### Worked example: minimum direct gap and effective hole mass of crystals of three elements

For this exercise we calculated the minimum direct gap and effective hole mass of 15 crystals of three elements with LDA, using PySCF, and collected the results in the table. Keep in mind that the geometries come from an r2SCAN relaxation carried out beforehand. The mean atomic mass is included for comparison. It is taken from the formula and does not depend on the calculations.

```
crystal          structure  mean atomic mass (u)  minimum direct gap (eV)  hole mass (mₑ)
SrCa2S3              P-3m1                 43.99                     3.09           0.466
KPbBr3    cubic perovskite                 97.20                     1.38           0.131
RbPbBr3   cubic perovskite                106.48                     1.39           0.133
LiAlS2            P6_3/mmc                 24.51                     2.23           0.733
Al3As2P              I-4m2                 43.63                     1.82           0.265
NbTlPt        half-Heusler                164.12                     0.72           0.200
HfRhP         half-Heusler                104.12                     0.81           0.322
HfPdGe        half-Heusler                119.18                     1.46           0.415
GaTlS2              I4/mcm                 84.56                     0.44           0.723
ZrSO          half-Heusler                 46.43                     1.43           0.578
TiPdGe        half-Heusler                 75.64                     1.48           0.841
NbInPt        half-Heusler                134.27                     0.56           0.189
HfSiO4             P-42_1m                 45.10                     3.05           2.129
SrCa2Te3             P-3m1                 91.76                     2.47           0.276
ZrPdGe        half-Heusler                 90.09                     1.21           0.522
```

Of the crystals in the table, SrCa2S3 has the largest minimum direct gap, 3.09 eV, and GaTlS2 has the smallest, 0.44 eV. In most cases, the crystal with the higher mean atomic mass has the smaller minimum direct gap. Compare HfPdGe with GaTlS2. Although HfPdGe has the higher mean atomic mass of the two (119.18 u against 84.56 u), its minimum direct gap of 1.46 eV is larger than the 0.44 eV of GaTlS2. SrCa2Te3 (91.76 u) and ZrPdGe (90.09 u) are close in mean atomic mass, yet they stand well apart in minimum direct gap, at 2.47 eV and 1.21 eV.